### Crystals of four elements: minimum direct gap and mean nearest-neighbour distance

The table below lists the minimum direct gap and mean nearest-neighbour distance of 10 crystals of four elements, calculated with PBEsol in GPAW. The mean atomic mass needs no calculation of this kind, since it follows from the formula of each crystal.

| crystal | structure | minimum direct gap (eV) | mean nearest-neighbour distance (Å) | mean atomic mass (u) |
|---|---|---|---|---|
| SiGeSn2O8 | P3 | 2.7 | 1.732 | 38.84 |
| Cr2AgBiO8 | I-4 | 1.3 | 1.792 | 45.74 |
| MgHf2ZnO6 | R3 | 4.5 | 2.039 | 54.27 |
| Sc2SnPbO6 | Pmm2 | 1.3 | 2.059 | 51.18 |
| AlGa2As2P | P3m1 | 0.9 | 2.414 | 57.87 |
| AlGa2In2As5 | Cm | 0.2 | 2.490 | 77.07 |
| Sr2TaAlS6 | C2/m | 0.6 | 2.496 | 57.55 |
| LaAgNCl | R3m | 2.3 | 2.583 | 74.06 |
| MgBeHg2Te4 | P3m1 | 0.3 | 2.667 | 118.11 |
| Cs2PdPt2Se4 | Fmmm | 0.8 | 2.731 | 119.81 |

Looking down the columns, the crystals with the higher mean atomic mass usually also have the larger mean nearest-neighbour distance. MgHf2ZnO6 and Sc2SnPbO6 go against this. The mean atomic mass of MgHf2ZnO6 is higher (54.27 u against 51.18 u), but its mean nearest-neighbour distance is smaller than that of Sc2SnPbO6 (2.039 Å against 2.059 Å).